Values of Poisson's ratio, longitudinal speed of sound and Debye temperature in crystals of two elements

The table lists the Poisson's ratio, longitudinal speed of sound and Debye temperature of 13 crystals of two elements, calculated with PBEsol in VASP 6.6.1.

```
crystal	Poisson's ratio	longitudinal speed of sound (km/s)	elastic Debye temperature (K)
SnO2 (Fd-3m)	0.25	5.37	418.75
Ti3Sb (Pm-3n)	0.40	5.10	273.18
GdSb (rock salt)	0.26	3.71	226.64
Sr2Sn (Pnma)	0.26	3.18	181.26
Ni2W (Cmcm)	0.33	5.51	401.70
VZn3 (Cu3Au type)	0.27	5.53	436.18
YAg2 (P6/mmm)	0.36	3.67	207.97
FeB2 (P6/mmm)	0.30	9.08	844.04
Mo3Ge (Pm-3n)	0.29	6.53	483.45
NiAs2 (C2/c)	0.27	4.83	351.45
CrC (rock salt)	0.28	8.38	764.31
Rb3As (P6_3/mmc)	0.32	2.38	117.74
Cd2Rh (P4/mmm)	0.31	4.32	278.08
```

Across the table, the Debye temperature and the Poisson's ratio vary without a recognizable connection. Although their Debye temperature is almost equal (273.18 K for Ti3Sb, 278.08 K for Cd2Rh), the two crystals differ markedly in Poisson's ratio, with 0.40 and 0.31. The Poisson's ratio is highest for Ti3Sb, with 0.40, and lowest for SnO2, with 0.25.